Densities of states near the Fermi level for crystals that contain vanadium

For 6 crystals that contain vanadium, the densities of states near the Fermi level were calculated with PBEsol in PySCF. The values are given below. Prior to these calculations, all structures had been relaxed with r2SCAN. The mean atomic mass is not a calculated result. It follows from the formula.

| crystal | structure | DOS within 0.2 eV of the Fermi level (states/eV per atom) | mean atomic mass (u) |
|---|---|---|---|
| TaVN2 | P-6m2 | 0.093 | 64.98 |
| VRh | CsCl type | 1.434 | 76.93 |
| VO2F | P4/mmm | 0.296 | 25.48 |
| VPt | CsCl type | 1.690 | 123.01 |
| VRu | CsCl type | 1.517 | 76.01 |
| VCu | CsCl type | 1.064 | 57.24 |

- Crystals with a higher density of states near the Fermi level mostly have a higher mean atomic mass as well.
- VO2F and TaVN2 run against this. VO2F has the higher density of states near the Fermi level (0.296 states/eV per atom against 0.093 states/eV per atom), but its mean atomic mass, 25.48 u, is lower than the 64.98 u of TaVN2.
- VPt has the highest density of states near the Fermi level (1.690 states/eV per atom) and TaVN2 the lowest density of states near the Fermi level (0.093 states/eV per atom).